**Calculated distance to the site's neighbours and substitution energy of point defects in crystals that contain sulfur**

All values of distance to the site's neighbours and substitution energy in the table refer to 8 point defects in crystals that contain sulfur and were computed with UPET at the PET-OMAD-S level.

| crystal | crystal structure | defect | mean distance to neighbours (Å) | substitution energy (eV) |
|---|---|---|---|---|
| AgOsS3 | R3c | Ir-doped, cell of 30 atoms | 2.391 | −0.4 |
| PbS2 | I4/mcm | Br-doped, cell of 24 atoms | 2.887 | 0.2 |
| TaNbW2S8 | – | I-doped, sheet, cell of 36 atoms | 2.788 | 0.6 |
| Sn2TeS | R-3m | Cu-doped, cell of 28 atoms | 2.750 | 0.8 |
| PtS | P4_2/m | Ag-doped, cell of 32 atoms | 2.456 | 0.9 |
| CuInS2 | P-4m2 | Pb-doped, cell of 32 atoms | 2.737 | 1.1 |
| TaSeS | – | As-doped, sheet, cell of 36 atoms | 2.584 | 1.6 |
| Ta3NbS8 | – | As-doped, sheet, cell of 36 atoms | 2.621 | 2.1 |

In this set of crystals, knowing the distance to the site's neighbours gives little indication of the substitution energy. The 3 crystals that contain tantalum have a mean substitution energy of 1.4 eV, while the remaining ones average 0.5 eV. Among the crystals in the table, As-doped Ta3NbS8 has the highest substitution energy (2.1 eV), whereas Ir-doped AgOsS3 has the lowest (−0.4 eV).